Density of states near the Fermi level and change in volume per atom for point defects in crystals that contain oxygen

Here is what I got for 8 point defects in crystals that contain oxygen. The table lists their density of states near the Fermi level and change in volume per atom, all calculated with r2SCAN in GPAW.

\begin{tabular}{lrrrr}
\hline
crystal & crystal structure & defect & DOS within 0.4 eV of the Fermi level (states/eV per atom) & change in volume (\%) \\
\hline
NbPbO3 & cubic perovskite & 25\% In & 0.3 & -0.413 \\
Ir3RuO8 & C2/m & 12.5\% N & 0.4 & 0.032 \\
WO2 & rutile & 25\% N & 0.4 & 1.080 \\
IrO2 & P4\_2/mnm & F-doped, cell of 24 atoms & 0.5 & 1.105 \\
Ba2HfRuO6 & Fm-3m & 16.7\% N & 0.2 & 1.694 \\
CdO & rock salt & 25\% In & 0.1 & 2.400 \\
RuO2 & rutile & 25\% Bi & 0.6 & 9.920 \\
RuWO4 & Cmmm & 25\% P & 0.4 & 24.474 \\
\hline
\end{tabular}

Of all the entries, RuO2 with 25% Bi comes out with the highest density of states near the Fermi level (0.6 states/eV per atom), while the lowest density of states near the Fermi level belongs to CdO with 25% In (0.1 states/eV per atom). The density of states near the Fermi level tells you little about the change in volume per atom in this table. I don't see a consistent pattern.